**Crystals that contain mercury and their calculated formation energy and Poisson's ratio**

The table lists the formation energy and Poisson's ratio of 14 crystals that contain mercury, calculated with SevenNet-l3i5+D3(BJ) in SevenNet 0.13.0.

| crystal | formation energy (eV/atom) | Poisson's ratio |
|---|---|---|
| Cd3Hg3Se5S (P3m1) | -0.3730 | 0.397 |
| ZnHg5S6 (Pm) | -0.3128 | 0.396 |
| HgCdSe2 (P6_3mc) | -0.3575 | 0.394 |
| MgCd2HgS4 (Cm) | -0.7568 | 0.388 |
| Zn3CdHg2Se6 (Cm) | -0.4565 | 0.384 |
| MgHgS2 (P3m1) | -0.8341 | 0.375 |
| ZnHgS2 (P3m1) | -0.5037 | 0.369 |
| Hg3Bi2S2Cl8 (C2/m) | -0.8464 | 0.360 |
| HgSbAsO6 (P312) | -1.1443 | 0.358 |
| Zn3HgTe4 (P3m1) | -0.3048 | 0.355 |
| Hg3BiSbS2Cl8 (Cm) | -0.8064 | 0.351 |
| Hg3Sb2S2Cl8 (C2/m) | -0.7677 | 0.337 |
| BaHgAsF (P4/nmm) | -1.7800 | 0.331 |
| Mg4HgO5 (Immm) | -2.2122 | 0.312 |

In terms of formation energy, Zn3HgTe4 (-0.3048 eV/atom) and Mg4HgO5 (-2.2122 eV/atom) mark the two ends of the range. The table shows a tendency for formation energy and Poisson's ratio to increase together: where the formation energy is higher, the Poisson's ratio is mostly higher. The tendency does not hold for Zn3HgTe4 compared with MgCd2HgS4. Although the formation energy of Zn3HgTe4 is higher, -0.3048 eV/atom as opposed to -0.7568 eV/atom, its Poisson's ratio of 0.355 is lower than the 0.388 of MgCd2HgS4. Of the crystals listed, 4 contain zinc. Their mean formation energy is -0.3945 eV/atom, while that of the others is -0.9878 eV/atom.